For 9 crystals that contain carbon, the mean nearest-neighbour distance, elastic constant C33 and bulk modulus were calculated with SevenNet-l3i5, using SevenNet. The results are given in the table below.

```
crystal          mean nearest-neighbour distance (Å)  C33 (GPa)  bulk modulus (GPa)
TiV4CN4 (P3m1)                                 2.054      829.5              327.81
HfW2C3 (P-3m1)                                 2.198      404.9              324.31
Hf3C2N (I4/mmm)                                2.294      486.0              254.82
HfVSiC (R3m)                                   2.244      312.8              199.28
TiVSiC (R3m)                                   2.186      354.9              195.94
ZrSi4C5 (I-4)                                  1.916      260.8              187.06
NbAlMoC (P-6m2)                                2.320      243.9              157.38
MgScInC (P-6m2)                                2.507       83.8               53.46
GePb2C (P-4m2)                                 2.500       66.0               46.49
```

Of all crystals listed, TiV4CN4 has the highest elastic constant C33 (829.5 GPa), while GePb2C has the lowest (66.0 GPa). The table shows a tendency for the bulk modulus to be higher in crystals whose elastic constant C33 is higher. One exception concerns Hf3C2N and HfW2C3. The elastic constant C33 is higher for Hf3C2N (486.0 GPa) than for HfW2C3 (404.9 GPa), while the bulk modulus of Hf3C2N, at 254.82 GPa, is lower than that of HfW2C3, at 324.31 GPa.